# Distance to the site's neighbours and change in volume per atom across point defects in crystals that contain tungsten

Here 10 point defects in crystals that contain tungsten appear with their distance to the site's neighbours and change in volume per atom, each computed with PET-MAD-S 1.6 using UPET 0.3.1.

| crystal | crystal structure | defect | mean distance to neighbours (Å) | change in volume (%) |
|---|---|---|---|---|
| W2Si3Ge | P2/m | Sb-doped, cell of 24 atoms | 2.7321 | 2.4 |
| ZrWN2 | P-6m2 | 25% Sn | 2.0970 | 0.9 |
| Ir3W | P6_3/mmc | Pt-doped, cell of 24 atoms | 2.7544 | 0.2 |
| TiWN2 | P3m1 | 6.25% O | 2.1071 | 0.0 |
| Ta3W3N4 | P4mm | 25% O | 2.2231 | 0.1 |
| TaW2MoP4 | Pmm2 | 12.5% Nb | 2.5090 | 0.5 |
| ZrHfTi2W8 | P3m1 | 16.7% Nb | 3.1359 | 0.1 |
| WO3 | P4/ncc | Nb-doped, cell of 32 atoms | 1.9241 | 1.0 |
| Nb2W3C2N3 | P-6m2 | P-doped, cell of 40 atoms | 2.3426 | 2.0 |
| NbW2Mo2 | I4mm | 10% Pb | 2.8589 | 1.6 |

The distance to the site's neighbours peaks at 3.1359 Å for ZrHfTi2W8 with 16.7% Nb and bottoms out at 1.9241 Å for Nb-doped WO3. The distance to the site's neighbours and the change in volume per atom show no clear relation in this table. The distance to the site's neighbours barely separates Sb-doped W2Si3Ge (2.7321 Å) from Pt-doped Ir3W (2.7544 Å), while the change in volume per atom does: 2.4 % against 0.2 %. Averaged over the 4 crystals that contain nitrogen, the distance to the site's neighbours is 2.1925 Å. The remaining crystals average 2.6524 Å.